Computed volumes per atom for crystals that contain phosphorus

Using Quantum ESPRESSO 7.5 at the PBEsol level, I obtained the volumes per atom of 10 crystals that contain phosphorus, as listed below. I obtained the mean atomic mass from the formula of each crystal, not from the calculations.

```
crystal        structure  volume per atom (Å³)  mean atomic mass (u)
Ga3InSb2P2            Cm                  25.3                    79
Al4Sb2AsP             Pm                  25.1                    57
AlGaIn3As3P2          Cm                  24.7                    73
Ga3CuAsPTe2   I2_12_12_1                  24.0                    79
SiP2C               P2_1                  13.9                    26
In4As3P              R3m                  27.5                    89
SbP                  R3m                  22.4                    76
Al4As2PN             R3m                  18.9                    38
Al5GaP6             P31m                  20.4                    33
Ga7P3N4              R3m                  14.8                    46
```

Crystals with a larger volume per atom mostly have a higher mean atomic mass as well. Not every pair follows this. For Al4Sb2AsP the volume per atom is 25.1 Å³ and for Ga3CuAsPTe2 it is 24.0 Å³, so Al4Sb2AsP has the larger volume per atom, yet the mean atomic mass of Al4Sb2AsP, 57 u, is lower than that of Ga3CuAsPTe2, 79 u. I find the largest volume per atom for In4As3P (27.5 Å³) and the smallest for SiP2C (13.9 Å³).